Volumes per atom of crystals that contain hydrogen

The table lists the volumes per atom of 8 crystals that contain hydrogen, calculated with PBEsol in VASP 6.6.1. The mean atomic mass follows from the formula alone and does not come from the calculations.

| crystal | structure | volume per atom (Å³) | mean atomic mass (u) |
|---|---|---|---|
| AlH3 | R-3c | 8.0 | 7.5 |
| CaSiH6 | R-3m | 8.4 | 9.3 |
| LaAlH6 | R-3m | 9.3 | 21.5 |
| LaH3 | Fm-3m | 10.4 | 35.5 |
| CdH2 | I4_1/amd | 12.8 | 38.1 |
| GeSnH6 | I4/m | 13.1 | 24.7 |
| SrSiH6 | Fm-3m | 15.0 | 15.2 |
| CaHBr | P4/nmm | 19.3 | 40.3 |

- The volume per atom is largest for CaHBr and smallest for AlH3.
- The volume per atom mostly increases with the mean atomic mass, so a higher mean atomic mass usually means a larger volume per atom.
- The tendency does not hold for LaH3 and SrSiH6. Although LaH3 has a higher mean atomic mass, 35.5 u compared with 15.2 u, its volume per atom of 10.4 Å³ is smaller than the 15.0 Å³ of SrSiH6.